We calculate the effective electron mass, Young's modulus, density and volume per atom of 6 crystals that contain gallium with PBEsol, using VASP, and collect the results in the table below.

| crystal | structure | electron mass (mₑ) | Young's modulus (GPa) | density (g/cm³) | volume per atom (Å³) |
|---|---|---|---|---|---|
| Sr2GaSbO6 | Fm-3m | 0.2 | 243.5 | 6.3 | 12.248 |
| MgZnGa4O8 | F-43m | 0.3 | 207.9 | 5.6 | 10.428 |
| Al2GaSb3 | Imm2 | 0.2 | 74.7 | 4.7 | 29.090 |
| AlGaIn3P5 | Imm2 | 0.1 | 96.4 | 4.3 | 23.216 |
| Ga3InN4 | P-43m | 0.1 | 224.3 | 6.4 | 12.322 |
| Al2Ga2AsP3 | Amm2 | 0.4 | 118.3 | 3.6 | 20.889 |

A larger volume per atom largely goes together with a lower Young's modulus, though not for every pair of crystals. The tendency does not hold for Sr2GaSbO6 and MgZnGa4O8. With a volume per atom of 12.248 Å³, Sr2GaSbO6 exceeds MgZnGa4O8 (10.428 Å³) in this respect, but its Young's modulus of 243.5 GPa is higher than that of MgZnGa4O8, which is 207.9 GPa. The mean Young's modulus is 96.5 GPa among the 3 crystals that contain aluminium and 225.2 GPa among the others. Of all crystals listed, Sr2GaSbO6 shows the highest Young's modulus, at 243.5 GPa, while Al2GaSb3 shows the lowest, at 74.7 GPa.